Computed Sommerfeld coefficient, maximum lasting d-shell moment, maximum instantaneous d-shell moment and quasiparticle mass enhancement for crystals with the cubic Laves structure

For 8 crystals with the cubic Laves structure I computed the Sommerfeld coefficient, maximum lasting d-shell moment, maximum instantaneous d-shell moment and quasiparticle mass enhancement with PBEsol+DMFT. The calculations were carried out in w2dynamics, and the table summarizes the results. All calculations start from structures that I relaxed previously with PBEsol. The calculations assume a paramagnet at 600 K.

```
crystal  Sommerfeld coefficient γ (mJ/(K²·mol of atoms))  max. lasting moment of a d shell (μB)  max. instantaneous moment of a d shell (μB)  mass enhancement
TaV2                                                5.60                                    0.2                                          1.9              1.16
YFe2                                               14.23                                    1.1                                          2.1              2.51
YNi2                                                1.03                                    0.0                                          1.0              1.24
HfMo2                                               1.25                                    0.0                                          1.8              1.07
TaCo2                                               5.78                                    0.2                                          1.5              1.36
NbCo2                                               4.35                                    0.2                                          1.8              1.39
YCo2                                                3.93                                    0.3                                          1.5              1.62
HfFe2                                               9.27                                    0.7                                          1.9              1.89
```

I observe a general tendency for the quasiparticle mass enhancement to be larger in crystals whose maximum lasting d-shell moment is larger, with some exceptions. I find a departure from this tendency in TaV2 and YNi2. The maximum lasting d-shell moment is 0.2 μB for TaV2 and 0.0 μB for YNi2, so it is larger for TaV2, yet the quasiparticle mass enhancement of TaV2, 1.16, is smaller than the 1.24 of YNi2.

At 2.51, the quasiparticle mass enhancement of YFe2 is the largest in the table. The smallest quasiparticle mass enhancement, 1.07, belongs to HfMo2. Of the crystals in the table, 3 contain yttrium. Their quasiparticle mass enhancement averages 1.79, against 1.37 for all others.